# Effective hole mass, band gap and effective electron mass for a set of crystals that contain antimony

For 13 crystals that contain antimony, the effective hole mass, band gap and effective electron mass were calculated with PBEsol, using VASP. The values are given in the table below.

```
crystal        structure  hole mass (mₑ)  band gap (eV)  electron mass (mₑ)
Rb3Sb2Cl9           P321            0.81            2.2               0.889
CsNb2SbO7         P4/mmm            0.90            1.5               0.532
KLi2Sb           Heusler            0.23            1.4               0.473
Sb4SeS5           P2_1/m            1.37            1.0               0.466
RhIr3Sb4Se4           R3            0.37            0.9               0.318
Ba2SbCl             R-3m            0.56            0.7               0.386
Sc2Al2GaSb5           Cm            0.38            0.7               0.703
Al7InSb4As2P2         Cm            0.25            0.6               0.205
Ga6In2SbAsP6          P1            0.13            0.6               0.071
Al5In2Sb6As           Cm            0.14            0.6               0.070
B5Sb3As2            Imm2            0.23            0.5               0.297
Al6Sb5P               Pm            0.19            0.5               0.171
AlGaInSb3             Cc            0.06            0.3               0.023
```

A larger band gap tends to go with a larger effective electron mass in this table. An exception is found in Sb4SeS5 and Sc2Al2GaSb5: Sb4SeS5 has the larger band gap of the two (1.0 eV against 0.7 eV), yet its effective electron mass is smaller than that of Sc2Al2GaSb5 (0.466 mₑ against 0.703 mₑ).

Another deviation is observed for Ga6In2SbAsP6 relative to B5Sb3As2. The band gap of Ga6In2SbAsP6 is larger (0.6 eV versus 0.5 eV), whereas the effective electron mass of Ga6In2SbAsP6, at 0.071 mₑ, is smaller than that of B5Sb3As2, at 0.297 mₑ. Of the crystals listed, Rb3Sb2Cl9 has the largest effective electron mass, at 0.889 mₑ, and AlGaInSb3 the smallest, at 0.023 mₑ.